Defect formation energy and maximum shift of a host atom across germanium vacancies in crystals that contain germanium

The table lists the defect formation energy and maximum shift of a host atom of 11 germanium vacancies in crystals that contain germanium, all calculated with PBEsol in GPAW.

```
crystal       crystal structure                                                                  defect  defect formation energy (eV)  max. shift of a host atom (Å)
Nb2Mo2Si5Ge3               Amm2                              Ge vacancy (site 3 of 3), cell of 35 atoms                          3.05                          0.067
Ca2Pd3Ge                   R-3m                                            Ge vacancy, cell of 23 atoms                          2.78                          0.076
Si3Ge                    Pmn2_1   Ge vacancy, +1.5% biaxial strain in the (001) plane, cell of 31 atoms                          3.81                          0.252
Si3Ge5                     P3m1                              Ge vacancy (site 5 of 5), cell of 31 atoms                          3.03                          0.288
Ge7C                       P3m1                              Ge vacancy (site 2 of 7), cell of 31 atoms                          1.64                          0.407
Ge                     P6_3/mmc  Ge vacancy, +1.2% biaxial strain in the (0001) plane, cell of 35 atoms                          2.26                          0.471
Si2GeC                       Cm                              Ge vacancy (site 2 of 3), cell of 23 atoms                          0.25                          0.492
SiGe                      I-4m2                    Ge vacancy (next to 2 Ge and 2 Si), cell of 29 atoms                          2.95                          0.508
Pt2Ge                     P-62m                              Ge vacancy (site 1 of 2), cell of 26 atoms                          2.68                          0.566
Si3GeC2                    P3m1                                            Ge vacancy, cell of 23 atoms                         -1.02                          2.195
Si3Ge2Sn                   Imm2                             Ge vacancy (next to 4 Si), cell of 29 atoms                          1.11                          2.410
```

The defect formation energy and the maximum shift of a host atom tend to move in opposite directions. Where the defect formation energy is higher, the maximum shift of a host atom is mostly smaller. The Ge vacancy in SiGe and the Ge vacancy in Ge7C go against this tendency. The Ge vacancy in SiGe has the higher defect formation energy (2.95 eV against 1.64 eV), yet its maximum shift of a host atom, 0.508 Å, is larger than that of the Ge vacancy in Ge7C, 0.407 Å. At the top of the maximum shift of a host atom range stands the Ge vacancy in Si3Ge2Sn with 2.410 Å. At the bottom stands the Ge vacancy in Nb2Mo2Si5Ge3 with 0.067 Å.